# Calculated defect formation energy and gap between filled and empty levels for indium vacancies

This table covers 9 indium vacancies and gives defect formation energy and gap between filled and empty levels for each. The values come from PBE calculations run in Quantum ESPRESSO.

| crystal | crystal structure | defect | defect formation energy (eV) | gap between filled and empty levels (eV) |
|---|---|---|---|---|
| Ga3InN4 | P6_3mc | In vacancy, cell of 31 atoms | 5.301 | 0.112 |
| Sc3In2N5 | R-3m | In vacancy, cell of 29 atoms | 4.471 | 0.000 |
| CrInH2O4 | Pm | In vacancy, cell of 31 atoms | 3.329 | 0.256 |
| GaInO3 | R32 | In vacancy, cell of 39 atoms | 7.343 | 0.085 |
| In2SbP | P3m1 | In vacancy (next to 3 P and 1 Sb), cell of 35 atoms | 2.530 | 0.000 |
| ScInCdO4 | R3m | In vacancy, cell of 27 atoms | 8.105 | 0.000 |
| AlGaInN3 | Pmm2 | In vacancy (site 2 of 2), cell of 23 atoms | 5.302 | 0.197 |
| GaIn3N4 | P-43m | In vacancy, cell of 31 atoms | 5.644 | 0.019 |
| ScInN2 | R-3m | In vacancy, cell of 31 atoms | 4.345 | 0.000 |

Across these rows, gap between filled and empty levels and defect formation energy vary without a clear pattern. Split the table. The 3 crystals that contain scandium average 0.000 eV in gap between filled and empty levels, the remaining ones 0.112 eV.

Defects are treated as neutral. Atoms are exchanged with the pure elements, and the energies refer to that.